The table lists band gaps for 15 crystals that contain sulfur, calculated with LDA in Quantum ESPRESSO. All crystal structures had first been relaxed with PBE. The column of mean atomic mass follows directly from each formula.

| crystal | mean atomic mass (u) | band gap (eV) |
|---|---|---|
| Sr2ZnS3 (Pnma) | 56.13 | 2.220 |
| Cd2SeSO8 (C2/m) | 38.65 | 1.790 |
| HgSO4 (F-43m) | 49.44 | 1.363 |
| Zn2SeS (P3m1) | 60.45 | 1.154 |
| ZnSn2S3 (P3m1) | 66.50 | 0.955 |
| GaCuS2 (I-42d) | 49.35 | 0.437 |
| Cd4HgS5 (I-4m2) | 81.05 | 0.369 |
| Cd5Te2S3 (I-4m2) | 91.34 | 0.167 |
| Nb2S5 (C2/m) | 49.44 | 0.000 |
| ZnS (rock salt) | 48.72 | 0.000 |
| ZnCr2S4 (spinel) | 42.52 | 0.000 |
| CuPb4Se4S4 (R3m) | 102.81 | 0.000 |
| CuInS2 (I-42d) | 60.62 | 0.000 |
| Cs2BaZrS4 (P-3m1) | 77.83 | 0.000 |
| CuSO4 (F-43m) | 26.60 | 0.000 |

No clear link between mean atomic mass and band gap appears here. The mean atomic mass of Zn2SeS (60.45 u) is close to that of CuInS2 (60.62 u). Their band gaps, 1.154 eV and 0.000 eV, are not.

As a rule, band gaps calculated with LDA fall below measured values.